### Computed effective hole mass and density of crystals that contain titanium

Below are 8 crystals that contain titanium with their effective hole mass and density. All values are calculated: PBE+U, run in SIESTA.

| crystal | hole mass (mₑ) | density (g/cm³) |
|---|---|---|
| HfTiO4 (Pmc2_1) | 3.2 | 4.21 |
| TiO2 (P4_2/mnm) | 2.0 | 4.03 |
| TiSi2SnO8 (Immm) | 1.6 | 4.87 |
| BaSrZrTiO6 (Pmmm) | 1.3 | 5.50 |
| BaTi2SnO6 (Fm-3m) | 0.9 | 5.75 |
| HfTiPb2O6 (R3m) | 0.6 | 8.94 |
| HfTiPb2O6 (P4mm) | 0.6 | 8.82 |
| ZrHf2TiS8 (I-4) | 0.5 | 5.06 |

A larger effective hole mass tends to go with a lower density, though not in every case. Compare BaTi2SnO6 and ZrHf2TiS8. The effective hole mass of BaTi2SnO6 is larger (0.9 mₑ against 0.5 mₑ), but its density, 5.75 g/cm³, is higher than that of ZrHf2TiS8, 5.06 g/cm³.